Calculated transverse speed of sound and volume per atom for crystals of space group R3m that contain phosphorus

Using UPET 0.3.1 with PET-MAD-S 1.6, I calculated the transverse speed of sound and volume per atom of 8 crystals of space group R3m that contain phosphorus, as listed below.

```
crystal     transverse speed of sound (km/s)  volume per atom (Å³)
Ga7AsP6                                3.339                 20.57
Ga5As2P3                               3.141                 21.22
Al5As2P3                               3.892                 21.46
GaIn4As2P3                             2.455                 25.69
In5As2P3                               2.322                 26.77
In2AsP                                 2.264                 27.05
CdPbP2                                 1.913                 27.18
BaHfBiP                                2.137                 28.72
```

There was a general tendency for a higher transverse speed of sound to go with a smaller volume per atom. Al5As2P3 and Ga7AsP6 did not fit this. The transverse speed of sound of Al5As2P3 was higher (3.892 km/s against 3.339 km/s), but its volume per atom was larger, 21.46 Å³ against 20.57 Å³. Of all the crystals in the table, Al5As2P3 came out with the highest transverse speed of sound, 3.892 km/s, while CdPbP2 came out with the lowest transverse speed of sound, 1.913 km/s.